Elastic constant C44, transverse speed of sound and band gap across crystals of space group R3m, calculated values

I ran r2SCAN calculations in the unnamed code for 12 crystals of space group R3m and collected their elastic constant C44, transverse speed of sound and band gap in the table below. The mean atomic mass in the table is not a calculated result. It follows directly from the chemical formula. I cannot judge from these calculations whether each of these crystals can be made. Some exist only as calculated structures on paper.

| crystal | C44 (GPa) | transverse speed of sound (km/s) | mean atomic mass (u) | band gap (eV) |
|---|---|---|---|---|
| KClO3 | 15 | 2.17 | 24.5 | 5.529 |
| RbClO3 | 13 | 1.88 | 33.8 | 5.665 |
| CsClO3 | 10 | 1.62 | 43.3 | 5.786 |
| MgGaInS4 | 27 | 2.22 | 48.2 | 1.221 |
| Mg2TeSe | 13 | 2.09 | 63.8 | 2.384 |
| GeSe | 29 | 2.03 | 75.8 | 0.471 |
| HfVWC2 | 145 | 3.61 | 87.5 | 0.000 |
| TaVWC2 | 161 | 3.49 | 88.0 | 0.000 |
| AlIn3Sb3P | 23 | 2.29 | 96.0 | 0.524 |
| WMoC | 110 | 3.24 | 97.3 | 0.000 |
| GeTe | 27 | 2.00 | 100.1 | 0.596 |
| HgZnTe2 | 16 | 1.63 | 130.3 | 0.366 |

The data show an inverse link between elastic constant C44 and band gap, although some crystals may not follow it. One exception is MgGaInS4: its elastic constant C44 is higher than that of HgZnTe2 (27 GPa against 16 GPa), yet its band gap is larger (1.221 eV against 0.366 eV). I split the table into the 3 crystals that contain carbon and the remainder. The mean elastic constant C44 is 139 GPa in the first group and 19 GPa in the second. The elastic constant C44 goes down step by step in KClO3 15 GPa, RbClO3 13 GPa, CsClO3 10 GPa, as one element is exchanged for the element below it in the same group.